### Calculated change in volume per atom and maximum gap near the Fermi level of point defects in crystals that contain carbon

Calculations with LDA in CP2K 2026.2 supplied the change in volume per atom and maximum gap near the Fermi level of the 12 point defects in crystals that contain carbon shown in the table.

| crystal | crystal structure | defect | change in volume (%) | max. gap near the Fermi level (eV) |
|---|---|---|---|---|
| C | R-3m | 12.5% B | 0.83 | 0.7 |
| Si7GeC8 | R3m | 12.5% N | -0.79 | 0.6 |
| Si2GeC3 | P3m1 | Ga-doped, cell of 24 atoms | 1.17 | 0.6 |
| SnC7 | P-43m | Al-doped, cell of 32 atoms | -2.96 | 1.8 |
| Si7Ge6C | R3 | B-doped, cell of 28 atoms | -2.77 | 0.5 |
| Si4SnC5 | R3m | P-doped, cell of 40 atoms | 2.87 | 0.2 |
| Y2C3N6 | C2/m | 16.7% As | 24.71 | 1.0 |
| SnC | P6_3mc | 6.25% N | 0.15 | 0.7 |
| SiC | P6_3mc | Ga-doped, cell of 32 atoms | 1.19 | 2.0 |
| GeSiC2 | P-6m2 | N-doped, cell of 36 atoms | -1.74 | 1.3 |
| Si2GeC | I-42d | P-doped, cell of 32 atoms | -1.14 | 0.3 |
| Al4C3 | R-3m | Pb-doped, cell of 28 atoms | 4.57 | 0.4 |

The table shows no clear relation between the maximum gap near the Fermi level and the change in volume per atom. Y2C3N6 with 16.7% As shows the largest change in volume per atom in the table (24.71 %), while Al-doped SnC7 shows the smallest change in volume per atom (-2.96 %).